This table summarizes transverse speed of sound and band gap of 6 crystals that contain sulfur, as computed at the PBE level with VASP.

\begin{tabular}{lrrr}
\hline
crystal & structure & transverse speed of sound (km/s) & band gap (eV) \\
\hline
Na2S & antifluorite & 3.2 & 2.457 \\
Cd4Te3S & P-43m & 1.6 & 0.501 \\
Lu2HgS4 & spinel & 1.9 & 0.370 \\
Cd3Hg2Se2S3 & R3m & 1.6 & 0.000 \\
CdSnSeS & P4/mmm & 2.1 & 0.000 \\
Sn2TeS & P4/mmm & 2.2 & 0.000 \\
\hline
\end{tabular}

In this set, band gap and transverse speed of sound appear unrelated.